**Minimum direct gaps in a set of crystals with the spinel structure**

For 10 crystals with the spinel structure, the minimum direct gaps were calculated with GLLB-SC using GPAW 26.7.0, and the results are collected in the table below. Note on method: the structures were relaxed with PBEsol ahead of, and independently of, the calculations reported here. The column for mean atomic mass follows from each formula alone and is independent of the calculations.

```
crystal  minimum direct gap (eV)  mean atomic mass (u)
ZnIn2S4                     2.76                  60.5
ZnIn2O4                     3.15                  51.3
ZnAl2S4                     4.03                  35.4
Al2CdS4                     4.17                  42.1
MgAl2S4                     4.65                  29.5
ZnGa2O4                     4.78                  38.4
ZnAl2O4                     6.73                  26.2
Mg2TiO4                     7.14                  22.9
Mg2SiO4                     8.74                  20.1
MgAl2O4                     8.95                  20.3
```

The largest minimum direct gap in the table belongs to MgAl2O4 (8.95 eV). The smallest minimum direct gap belongs to ZnIn2S4 (2.76 eV). Taken as a whole, the table suggests that a lower mean atomic mass usually accompanies a larger minimum direct gap. An exception is Al2CdS4 compared with ZnAl2S4: although the minimum direct gap of Al2CdS4 is larger (4.17 eV against 4.03 eV), its mean atomic mass is higher (42.1 u against 35.4 u). The 4 crystals that contain magnesium have a mean minimum direct gap of 7.37 eV, against 4.27 eV for the rest.